The following table holds results for 16 point defects in crystals that contain indium, namely their change in volume per atom and distance to the site's neighbours. These were computed with PBE in GPAW 26.7.0.

```
crystal	crystal structure	defect	change in volume (%)	mean distance to neighbours (Å)
Hf2InC	P6_3/mmc	12.5% Sn, +1.5% biaxial strain in the (0001) plane	-0.3	3.26
In2BiSb	P4mm	12.5% Sn	-0.5	3.19
In2SeS2	C2	25% Br	10.0	3.16
AlInSbAs	R3m	Pb-doped, cell of 28 atoms	1.5	2.86
Al2Ga3InAs6	P3m1	Pb-doped, cell of 48 atoms	2.0	2.75
Ga3InSb4	Amm2	12.5% Sn	-0.1	2.71
AlGaInAs3	P3m1	Sn-doped, cell of 24 atoms	3.1	2.70
GaIn2Sb3	P3m1	25% Si	-3.1	2.69
InS	Pnnm	12.5% As	0.7	2.67
InAs	zinc blende	25% Ge	0.5	2.65
AlInBAs3	P3m1	Cd-doped, cell of 24 atoms	-1.3	2.58
AlIn2As3	I-4m2	Ga-doped, cell of 30 atoms	0.2	2.53
Al2In3As3P2	R3m	Ge-doped, cell of 30 atoms	-0.4	2.48
GaInS3	R32	Al-doped, cell of 30 atoms	-0.5	2.46
YScInN3	Imm2	16.7% C, −1% biaxial strain in the (100) plane	1.2	2.36
Al2InN3	Cmc2_1	16.7% O	2.6	2.01
```

At 10.0 %, the change in volume per atom of In2SeS2 with 25% Br is the largest in this set, while GaIn2Sb3 with 25% Si has the smallest change in volume per atom, −3.1 %. There is no clear connection here between the distance to the site's neighbours and the change in volume per atom. Taken together, the 3 crystals in the table that contain sulfur have a mean change in volume per atom of 3.4 %. For the other crystals, the mean is 0.4 %.